**Computed values of mean nearest-neighbour distance, work function and surface energy for films that contain copper**

The following table gives calculated values for the mean nearest-neighbour distance, work function and surface energy of 8 films that contain copper. All values come from PBEsol calculations performed in the unnamed code.

\begin{tabular}{lrrrrr}
\hline
crystal & crystal structure & film & mean nearest-neighbour distance (Å) & work function (eV) & surface energy (J/m²) \\
\hline
CoNiCu(11-20) & P3m1 & 4.9 Å & 2.36 & 4.5 & 2.50 \\
Cu4Pd(010) & I4/m & 5.5 Å & 2.51 & 4.8 & 1.84 \\
Cu2Ag3(101) & P4/nmm & 8.4 Å & 2.61 & 4.4 & 1.38 \\
Cu2O(311) & Pn-3m & 7.6 Å & 1.83 & 5.4 & 1.19 \\
MgZnCuO3(11-20) & P3m1 & 9.6 Å & 1.90 & 4.9 & 1.04 \\
CuAuSb(010) & Pmm2 & 6.3 Å & 2.63 & 4.7 & 0.80 \\
CuAu2Sn3(11-20) & R-3c & 7.4 Å & 2.65 & 4.3 & 0.80 \\
CoCuSn4(101) & P4/mmm & 14.4 Å & 2.65 & 4.3 & 0.68 \\
\hline
\end{tabular}

As a rule, those crystals whose mean nearest-neighbour distance is larger have a work function that is smaller. Not every crystal fits. Cu4Pd(010) has a larger mean nearest-neighbour distance than CoNiCu(11-20) (2.51 Å against 2.36 Å), but a larger work function (4.8 eV against 4.5 eV).